Density, mean nearest-neighbour distance, Fermi velocity and formation energy of crystals of space group R3m

The table below lists density, mean nearest-neighbour distance, Fermi velocity and formation energy for 6 crystals of space group R3m. All values were calculated with rev-vdW-DF2 in Quantum ESPRESSO.

| crystal | density (g/cm³) | mean nearest-neighbour distance (Å) | mean Fermi velocity (×10⁵ m/s) | formation energy (eV/atom) |
|---|---|---|---|---|
| NbS2 | 4.505 | 2.48 | 2.24 | -1.2095 |
| BSbN2 | 6.159 | 1.74 | 4.79 | 0.2677 |
| BePbTeS | 6.738 | 2.37 | 11.46 | -0.5280 |
| PdPtS2 | 8.616 | 2.33 | 5.74 | -0.2788 |
| RuPbN2 | 8.802 | 2.01 | 2.36 | 0.5292 |
| PdPtSe2 | 9.688 | 2.46 | 6.33 | -0.2239 |

The largest mean nearest-neighbour distance belongs to NbS2, with 2.48 Å. The smallest belongs to BSbN2, with 1.74 Å. Formation energy and mean nearest-neighbour distance mostly move in opposite directions. Where the formation energy is higher, the mean nearest-neighbour distance is usually smaller. Compare RuPbN2 with BSbN2. RuPbN2 has the higher formation energy of the two, 0.5292 eV/atom against 0.2677 eV/atom. Its mean nearest-neighbour distance is still larger, 2.01 Å against 1.74 Å.